# Ionisation energy, mean nearest-neighbour distance and band gap for a set of films that contain strontium

Below are the ionisation energy, mean nearest-neighbour distance and band gap of 6 films that contain strontium. All values come from PBEsol calculations run in SIESTA 5.4.2.

\begin{tabular}{lrrrrr}
\hline
crystal & crystal structure & film & ionisation energy (eV) & mean nearest-neighbour distance (Å) & band gap (eV) \\
\hline
SrF2(311) & fluorite & 8.8 Å & 6.164 & 2.357 & 5.52 \\
BaSrI2F2(11-20) & R-3m & 8.5 Å & 5.267 & 2.827 & 3.40 \\
SrCuSb(11-20) & P6\_3/mmc & 4.5 Å & 3.676 & 2.707 & 1.21 \\
Sr2CuO3(010) & Immm & 8.0 Å & 3.243 & 2.096 & 0.52 \\
Sr2Si(010) & Pnma & 10.3 Å & 1.906 & 3.098 & 0.50 \\
SrLi4P2(10-10) & R-3m & 6.1 Å & 2.654 & 2.487 & 0.28 \\
\hline
\end{tabular}

There is a tendency for a higher ionisation energy to come with a larger band gap, with some exceptions. For SrLi4P2(10-10) against Sr2Si(010) it works the other way: the higher ionisation energy belongs to SrLi4P2(10-10) (2.654 eV against 1.906 eV), but the band gap of SrLi4P2(10-10) is smaller (0.28 eV against 0.50 eV). For the band gap, the range runs from 0.28 eV for SrLi4P2(10-10) up to 5.52 eV for SrF2(311).